# Table of longitudinal speed of sound, Poisson's ratio and lattice parameter a for crystals of space group P2/m that contain selenium

For 6 crystals of space group P2/m that contain selenium, the table gives the longitudinal speed of sound, Poisson's ratio and lattice parameter a as calculated with SevenNet-l3i5 in SevenNet 0.13.0.

```
crystal	longitudinal speed of sound (km/s)	Poisson's ratio	a (Å)
Ge6Se5S	4.34	0.26	6.9155
Sn6Se5S	3.69	0.31	7.3759
GaInSe2	3.46	0.30	7.1410
CsLuSeS	3.45	0.25	7.1245
ZrCrAgSe4	3.30	0.37	6.4515
GaInTeSe	3.05	0.28	7.3441
```

Across the table, the Poisson's ratio and the lattice parameter a vary without a clear pattern between them. Sn6Se5S has the largest lattice parameter a in the table, 7.3759 Å, and ZrCrAgSe4 has the smallest lattice parameter a, 6.4515 Å.